Calculated values of minimum direct gap, ionisation energy and surface energy are reported here for 12 films that contain aluminium. All calculations used LDA as implemented in GPAW 26.7.0.

| crystal | crystal structure | film | minimum direct gap (eV) | ionisation energy (eV) | surface energy (J/m²) |
|---|---|---|---|---|---|
| Al2CO(11-20) | P-6m2 | 8.6 Å | 2.52 | 5.3 | 1.47 |
| Al5InSb6(10-10) | P31m | 19.6 Å | 1.12 | 5.0 | 0.64 |
| Al2InSb3(11-20) | P3m1 | 4.4 Å | 1.40 | 5.2 | 0.54 |
| Al2O3(0001) | R-3c | 12.9 Å | 4.83 | 6.7 | 2.07 |
| InAlN2(110) | I-42d | 6.6 Å | 1.37 | 5.5 | 2.10 |
| Al2GaP3(010) | Imm2 | 17.5 Å | 1.57 | 5.7 | 1.12 |
| AlInSbP(11-20) | R3m | 4.2 Å | 1.64 | 5.5 | 0.48 |
| GaAlSb2(11-20) | R3m | 8.6 Å | 1.00 | 4.9 | 0.67 |
| AlN(10-10) | wurtzite | 8.0 Å | 2.69 | 5.9 | 2.46 |
| Al2In2As3P(010) | Cm | 8.2 Å | 1.42 | 5.4 | 0.73 |
| YScAlN3(11-20) | P3m1 | 4.7 Å | 0.61 | 3.7 | 2.76 |
| AlIn3As4(010) | Cm | 6.3 Å | 0.59 | 5.2 | 0.73 |

Al2O3(0001) has the highest ionisation energy, at 6.7 eV. YScAlN3(11-20) has the lowest, at 3.7 eV. A higher ionisation energy mostly goes with a larger minimum direct gap in this table. Compared with Al2CO(11-20), InAlN2(110) has a higher ionisation energy (5.5 eV against 5.3 eV) but a smaller minimum direct gap (1.37 eV against 2.52 eV), contrary to the tendency.